The table below lists the ionisation energy, minimum direct gap and electron affinity of 6 films with (10-10) faces that contain tellurium, all calculated with PBE0@PBE in GPAW 26.7.0. The structures we used were relaxed beforehand with a different method, PBE.

| crystal | crystal structure | film | ionisation energy (eV) | minimum direct gap (eV) | electron affinity (eV) |
|---|---|---|---|---|---|
| Cd3Te2S(10-10) | – | 12 Å, S at the surface | 6.4 | 2.313 | 4.1 |
| CdTe(10-10) | wurtzite | 16.1 Å | 6.1 | 2.385 | 3.7 |
| Cd3Te2Se(10-10) | – | 12 Å, Se at the surface | 6.4 | 2.399 | 4.0 |
| Zn3TeSe2(10-10) | – | 10 Å, Te at the surface | 5.9 | 2.647 | 3.2 |
| ZnTe(10-10) | wurtzite | 3.8 Å | 6.4 | 3.664 | 2.7 |
| MgTe(10-10) | P6_3mc | 4.0 Å | 6.7 | 4.315 | 2.4 |

Looking at the electron affinity, the two ends are Cd3Te2S(10-10) (4.1 eV) and MgTe(10-10) (2.4 eV). Most of the time, the crystals whose electron affinity is larger are the ones whose minimum direct gap is smaller. This does not hold for Cd3Te2Se(10-10) and CdTe(10-10), though: the electron affinity of Cd3Te2Se(10-10) is larger (4.0 eV compared with 3.7 eV), yet its minimum direct gap is larger than that of CdTe(10-10) (2.399 eV compared with 2.385 eV). We split the table into the 3 crystals that contain cadmium and the others. The mean electron affinity is 3.9 eV for the first group and 2.8 eV for the second.